Table of band gaps for crystals of space group Fm-3m

Calculations with PBE in GPAW provided the band gaps of the 9 crystals of space group Fm-3m in the table. Prior to these calculations, the crystal structures were relaxed with PBEsol. Mean atomic masses were computed from the formula of each crystal and are not results of the calculations.

| crystal | mean atomic mass (u) | band gap (eV) |
|---|---|---|
| ScTaPb2O6 | 74 | 2.58 |
| Ba2ZrPbO6 | 67 | 2.43 |
| TaV3 | 83 | 0.00 |
| SrSnBi2O6 | 72 | 0.00 |
| Ba2TaBiS6 | 86 | 1.03 |
| SrTi2SnO6 | 40 | 1.46 |
| BaTi2SnO6 | 45 | 1.48 |
| Ba2CaOsO6 | 60 | 0.00 |
| Ba2ZrHfO6 | 64 | 3.22 |

No clear relation between the mean atomic mass and the band gap is apparent in this table.